**Overview of volume per atom and density for crystals of space group Ia-3**

I've put the volume per atom and density of 10 crystals of space group Ia-3 into the table below. The figures come from PET-OMat-S calculations run in UPET. The mean atomic mass follows from the formula alone and needs no calculation of this kind.

```
crystal  mean atomic mass (u)  volume per atom (Å³)  density (g/cm³)
Mg3P2                      27                  21.9            2.043
Si                         28                  18.4            2.532
Al2O3                      20                   9.0            3.743
V2O3                       30                  11.0            4.535
Zn3P2                      52                  18.8            4.553
Cd3P2                      80                  24.4            5.426
Zn3As2                     69                  21.2            5.431
Ge                         73                  21.8            5.532
Ga2O3                      37                  10.4            5.967
Sn                        119                  32.9            5.990
```

The volume per atom ranges from 9.0 Å³ for Al2O3 up to 32.9 Å³ for Sn. The table suggests that the mean atomic mass tends to be higher in crystals whose volume per atom is larger, at least as a rule. There are exceptions, such as Mg3P2 compared with Zn3P2. The volume per atom is larger for Mg3P2, at 21.9 Å³ rather than 18.8 Å³, and yet the mean atomic mass is lower, at 27 u rather than 52 u. Compare Mg3P2 and Ge: nearly equal in volume per atom (21.9 Å³, 21.8 Å³), yet clearly apart in mean atomic mass (27 u, 73 u). The 3 crystals that contain oxygen have a mean volume per atom of 10.1 Å³, compared with 22.8 Å³ for the rest.